## Comparing density of states near the Fermi level and maximum atomic spin moment among crystals that contain hafnium

Using SIESTA with WC, the density of states near the Fermi level and maximum atomic spin moment were calculated for 8 crystals that contain hafnium, and the results are gathered in the table. The structures used here come from a prior relaxation with PBE. The mean atomic mass in the table requires no calculation, since it follows from the formula.

| crystal | structure | DOS within 0.2 eV of the Fermi level (states/eV per atom) | max. spin moment of an atom (μB) | mean atomic mass (u) |
|---|---|---|---|---|
| Hf3Co3Si2Ge | P-62m | 0.674 | 0.151 | 93.5 |
| ZrHfCo6B | P4mm | 0.768 | 0.648 | 70.5 |
| Hf2CoNi3Si4 | C222 | 0.559 | 0.469 | 70.4 |
| ZrHfCrN3 | I4mm | 0.307 | 2.822 | 60.6 |
| HfFe2PbO6 | R32 | 0.556 | 3.228 | 59.3 |
| BaHfFe2O6 | R32 | 0.497 | 3.324 | 52.4 |
| SrHfFe2O6 | R32 | 0.554 | 2.970 | 47.4 |
| CaHfFe2O6 | R32 | 0.527 | 2.752 | 42.6 |

The maximum atomic spin moment and the mean atomic mass tend to run counter to each other, with a larger maximum atomic spin moment generally accompanied by a lower mean atomic mass. HfFe2PbO6 does not fit this tendency: its maximum atomic spin moment is larger than that of CaHfFe2O6 (3.228 μB against 2.752 μB), yet its mean atomic mass is higher (59.3 u against 42.6 u). The series CaHfFe2O6 2.752 μB, SrHfFe2O6 2.970 μB, BaHfFe2O6 3.324 μB shows the maximum atomic spin moment growing steadily as one element moves down its group.